We tabulate the formation energy and mean nearest-neighbour distance for 9 crystals that contain aluminium. Every entry was calculated. The method is PET-OMAD-S, and the program is UPET 0.3.1. Whether each of these crystals can be made remains open. Such calculations do not answer it. Some exist only on paper.

| crystal | formation energy (eV/atom) | mean nearest-neighbour distance (Å) |
|---|---|---|
| ScAlGa2N4 (P3m1) | -1.0731 | 1.95 |
| ScAlN2 (R3m) | -1.5016 | 1.95 |
| SrAlSnH (P3m1) | -0.4817 | 2.19 |
| Ti3AlC2 (P6_3/mmc) | -0.8418 | 2.22 |
| Li4Al4Si3Ge (P-43m) | -0.2288 | 2.55 |
| Li2AlGa2As (P3m1) | -0.2719 | 2.63 |
| AlGa2In2Sb5 (C222) | -0.0914 | 2.69 |
| TiTaAl2 (I4/mmm) | -0.3353 | 2.79 |
| Al5Ga (C2/m) | 0.0068 | 2.83 |

The formation energy ranges from -1.5016 eV/atom to 0.0068 eV/atom. The low end is ScAlN2. The high end is Al5Ga. Crystals with a higher formation energy mostly have a larger mean nearest-neighbour distance as well. This is a tendency, not a strict rule. An exception: Li4Al4Si3Ge has a formation energy of -0.2288 eV/atom, above the -0.3353 eV/atom of TiTaAl2. Its mean nearest-neighbour distance, 2.55 Å, is smaller than the 2.79 Å of TiTaAl2.